Here are 9 crystals of the Cu3Au type together with their lattice parameter a, density and density of states near the Fermi level. These values are calculated, not measured: the method is AM05, and the program is SIESTA. One column is different: the mean atomic mass is simply taken from the formula of each crystal.

```json
[
  {"crystal": "ZnPt3", "a (Å)": 3.867, "density (g/cm³)": 18.685, "mean atomic mass (u)": 162.7, "DOS within 0.2 eV of the Fermi level (states/eV per atom)": 0.84},
  {"crystal": "MgAu3", "a (Å)": 4.096, "density (g/cm³)": 14.865, "mean atomic mass (u)": 153.8, "DOS within 0.2 eV of the Fermi level (states/eV per atom)": 0.30},
  {"crystal": "MgPd3", "a (Å)": 3.900, "density (g/cm³)": 9.621, "mean atomic mass (u)": 85.9, "DOS within 0.2 eV of the Fermi level (states/eV per atom)": 0.91},
  {"crystal": "LaSn3", "a (Å)": 4.763, "density (g/cm³)": 7.609, "mean atomic mass (u)": 123.8, "DOS within 0.2 eV of the Fermi level (states/eV per atom)": 0.58},
  {"crystal": "NiCu3", "a (Å)": 3.522, "density (g/cm³)": 9.473, "mean atomic mass (u)": 62.3, "DOS within 0.2 eV of the Fermi level (states/eV per atom)": 0.53},
  {"crystal": "Fe3Ni", "a (Å)": 3.470, "density (g/cm³)": 8.992, "mean atomic mass (u)": 56.6, "DOS within 0.2 eV of the Fermi level (states/eV per atom)": 1.55},
  {"crystal": "TaAg3", "a (Å)": 4.089, "density (g/cm³)": 12.252, "mean atomic mass (u)": 126.1, "DOS within 0.2 eV of the Fermi level (states/eV per atom)": 1.78},
  {"crystal": "Ni3Si", "a (Å)": 3.462, "density (g/cm³)": 8.174, "mean atomic mass (u)": 51.0, "DOS within 0.2 eV of the Fermi level (states/eV per atom)": 0.56},
  {"crystal": "Ru3Mo", "a (Å)": 3.808, "density (g/cm³)": 12.003, "mean atomic mass (u)": 99.8, "DOS within 0.2 eV of the Fermi level (states/eV per atom)": 0.87}
]
```

Comparing the columns, crystals with a larger lattice parameter a mostly have a higher mean atomic mass as well. An exception appears with LaSn3 and ZnPt3. Although LaSn3 has the larger lattice parameter a (4.763 Å against 3.867 Å), its mean atomic mass of 123.8 u is lower than the 162.7 u of ZnPt3.